**Density and volume per atom of crystals of space group P-43m**

This entry lists 6 crystals of space group P-43m together with their density and volume per atom, which I obtained from PBEsol+D3(BJ)-ATM calculations in the unnamed plane-wave code. I did not calculate the mean atomic mass. It comes from the chemical formula alone.

```
crystal,density (g/cm³),volume per atom (Å³),mean atomic mass (u)
ZnHg3Te4,7.72,31.662,147.19
Zn3HgTe4,6.61,28.485,113.39
In4SbP3,5.22,26.779,84.25
Ga4SbP3,4.77,21.486,61.70
Ga3AlN4,5.52,10.989,36.52
GaAl3N4,4.07,10.546,25.84
```

The volume per atom ranges from 10.546 Å³ for GaAl3N4 to 31.662 Å³ for ZnHg3Te4. If I sort the table by volume per atom, it is also sorted by mean atomic mass, with no exception.